Data on minimum direct gap and volume per atom for crystals that contain palladium

Calculations with r2SCAN in GPAW gave the minimum direct gap and volume per atom shown here for 8 crystals that contain palladium. The mean atomic mass is not a calculated result. It follows from the chemical formula.

```
crystal,minimum direct gap (eV),volume per atom (Å³),mean atomic mass (u)
Cs2PdBr6 (Fm-3m),0.9,34.7,94.6
Pd2TeSeS2 (Pc),1.0,23.0,80.6
HfPdPb (half-Heusler),1.5,21.9,164.0
HfPdSn (half-Heusler),1.6,21.1,134.5
K2PdC2 (P-3m1),1.6,23.8,41.7
Cs2PdCl6 (Fm-3m),1.6,30.3,65.0
Cs2PdBr4 (P4/mmm),1.7,42.9,98.8
Cs2PdF6 (Fm-3m),2.8,20.3,54.0
```

Of all entries, Cs2PdBr4 has the largest volume per atom, 42.9 Å³, and Cs2PdF6 the smallest volume per atom, 20.3 Å³. No clear relation between volume per atom and minimum direct gap is seen in this table. Going down the group, the volume per atom grows steadily: Cs2PdF6 20.3 Å³, Cs2PdCl6 30.3 Å³, Cs2PdBr6 34.7 Å³.